# Results for films with (010) faces, electron affinity, ionisation energy and band gap

The table lists 8 films with (010) faces. For each, the electron affinity, ionisation energy and band gap come from r2SCAN calculations run in VASP 6.6.1. These values rest on structures relaxed with PBE.

| crystal | crystal structure | film | electron affinity (eV) | ionisation energy (eV) | band gap (eV) |
|---|---|---|---|---|---|
| SiGeO4(010) | P2_1/c | 8.7 Å | 5.454 | 8.9 | 3.4 |
| LaBO3(010) | P2_1/m | 5.1 Å | 2.689 | 6.8 | 4.1 |
| ZrHfO4(010) | Pmmn | 7.2 Å | 2.191 | 6.3 | 4.1 |
| Sc2Se3(010) | Pnma | 5.7 Å | 4.578 | 6.2 | 1.6 |
| GeSe2(010) | Fdd2 | 22.1 Å | 4.653 | 6.0 | 1.4 |
| Li2ZrO3(010) | C2/c | 13.6 Å | 2.239 | 5.6 | 3.4 |
| CuSbSe2(010) | Pnma | 10.1 Å | 4.452 | 5.1 | 0.6 |
| Sn2Sb2Se5(010) | Cm | 11.8 Å | 3.753 | 4.9 | 1.1 |

The ionisation energy ranges from 4.9 eV for Sn2Sb2Se5(010) to 8.9 eV for SiGeO4(010). In most cases, the crystal with the higher ionisation energy also has the larger band gap. Not every pair follows the tendency. SiGeO4(010) has a higher ionisation energy than ZrHfO4(010) (8.9 eV against 6.3 eV), yet its band gap of 3.4 eV is smaller than the 4.1 eV of ZrHfO4(010).